# Crystals of two elements: minimum direct gaps

I calculated the minimum direct gaps of 13 crystals of two elements with HSE03 in VASP 6.6.1, and the table below lists the results. Before these calculations I relaxed the structures with PBE. The mean atomic mass is determined by the formula and is not a computed result.

```
crystal	structure	minimum direct gap (eV)	mean atomic mass (u)
Ba2Sn	Pnma	0.226	131.1
InN	wurtzite	0.388	64.4
TiO2	rutile	2.969	26.6
GaAs	wurtzite	0.867	72.3
Sn3N4	P6_3/m	0.952	58.9
Si3Sn	P-4m2	0.915	50.7
AlAs	wurtzite	2.256	51.0
InN	zinc blende	0.234	64.4
CdTe	zinc blende	1.222	120.0
Sc2O3	P-3m1	5.268	27.6
NiF2	P4_2/mnm	5.584	32.2
AlN	zinc blende	5.076	20.5
TiO2	P3_221	4.739	26.6
```

As a rule, a larger minimum direct gap goes with a lower mean atomic mass in this table. CdTe does not fit this: its minimum direct gap is larger than that of InN (wurtzite) (1.222 eV against 0.388 eV), yet its mean atomic mass is higher (120.0 u against 64.4 u). A further exception appears when I compare NiF2 with TiO2 (rutile). NiF2 has the larger minimum direct gap of the two, 5.584 eV against 2.969 eV, yet the mean atomic mass of NiF2 is higher, with 32.2 u against 26.6 u for TiO2 (rutile).